The following table holds the work function and surface energy of 12 films with (11-20) faces. The values come from calculations in the unnamed plane-wave code with r2SCAN.

```json
[
  {"crystal": "NiAs(11-20)", "crystal structure": "NiAs type", "film": "7.3 Å", "work function (eV)": 5.1, "surface energy (J/m²)": 1.0},
  {"crystal": "Os(11-20)", "crystal structure": "hcp", "film": "12.4 Å", "work function (eV)": 4.8, "surface energy (J/m²)": 4.5},
  {"crystal": "V2Ru3Ge2(11-20)", "crystal structure": "R3m", "film": "6.2 Å", "work function (eV)": 4.6, "surface energy (J/m²)": 2.3},
  {"crystal": "ThPd2H2(11-20)", "crystal structure": "P6/mmm", "film": "4.6 Å", "work function (eV)": 4.4, "surface energy (J/m²)": 1.0},
  {"crystal": "TaNbC2(11-20)", "crystal structure": "P-6m2", "film": "5.5 Å", "work function (eV)": 4.0, "surface energy (J/m²)": 2.3},
  {"crystal": "TiAl4(11-20)", "crystal structure": "R-3m", "film": "5.9 Å", "work function (eV)": 4.0, "surface energy (J/m²)": 1.2},
  {"crystal": "Ta2N(11-20)", "crystal structure": "P-31m", "film": "7.9 Å", "work function (eV)": 3.9, "surface energy (J/m²)": 3.4},
  {"crystal": "SrPt2Si(11-20)", "crystal structure": "P6_222", "film": "10.3 Å", "work function (eV)": 3.7, "surface energy (J/m²)": 1.4},
  {"crystal": "TiNbCN(11-20)", "crystal structure": "R3m", "film": "6.1 Å", "work function (eV)": 3.7, "surface energy (J/m²)": 3.1},
  {"crystal": "HfVN2(11-20)", "crystal structure": "P-6m2", "film": "4.4 Å", "work function (eV)": 3.7, "surface energy (J/m²)": 2.2},
  {"crystal": "TiTaC(11-20)", "crystal structure": "P3m1", "film": "10.7 Å", "work function (eV)": 3.4, "surface energy (J/m²)": 3.2},
  {"crystal": "Zr2S(11-20)", "crystal structure": "CdI2 type", "film": "7.0 Å", "work function (eV)": 3.3, "surface energy (J/m²)": 1.7}
]
```

In this set, the surface energy does not follow the work function in any clear way.